## Computed minimum direct gap, ionisation energy and electron affinity for films that contain tin

This table holds calculated minimum direct gap, ionisation energy and electron affinity for 17 films that contain tin, obtained with HSE06@PBE in GPAW. The structures had been relaxed beforehand with PBEsol.

```
crystal,crystal structure,film,minimum direct gap (eV),ionisation energy (eV),electron affinity (eV)
SnPbTeSe(11-20),R3m,6.6 Å,0.94,4.6,3.9
Ge2SnTe3(010),Cm,8.5 Å,0.96,4.7,3.7
GeSnTeS(11-20),R3m,8.3 Å,1.19,4.8,3.8
GeSnS2(010),Cm,7.8 Å,1.43,5.0,3.6
SnSO(001),P2_13,8.6 Å,1.59,6.7,5.1
HfSnS4(110),–,"8 Å, S at the surface",1.81,6.7,4.9
ZrSnS4(110),Imma,10.3 Å,2.01,6.8,4.8
SnO2(001),Pa-3,10.2 Å,2.03,8.6,6.6
Si3Sn(11-20),R3m,"6.0 Å, H-capped",2.08,5.2,3.1
ZnCdSnO4(010),–,"10 Å, Zn at the surface",2.46,8.0,5.6
SiSn(11-20),P3m1,"4.2 Å, H-capped",2.61,5.3,2.7
Cs2SnBr6(111),Fm-3m,12.5 Å,2.63,7.1,4.5
MgSn2O5(001),Cmcm,15.3 Å,2.76,7.9,5.2
CdGeSnO4(010),–,"10 Å, Ge at the surface",3.10,6.8,4.5
MgZn2SnO4(010),–,"11 Å, Sn at the surface",3.25,6.1,3.2
HfSnO4(010),P2_1/m,5.2 Å,3.60,7.3,3.8
SnSiO4(010),P2_1/c,6.8 Å,3.77,9.2,5.5
```

- At the top of the range in electron affinity stood SnO2(001) with 6.6 eV, and at the bottom SiSn(11-20) with 2.7 eV.
- A higher ionisation energy tended to go with a larger electron affinity.
- One exception was SiSn(11-20): its ionisation energy was higher than that of SnPbTeSe(11-20) (5.3 eV against 4.6 eV), yet its electron affinity was smaller (2.7 eV against 3.9 eV).
- The mean electron affinity was 4.9 eV for the 8 crystals that contain oxygen, against 3.9 eV for the rest.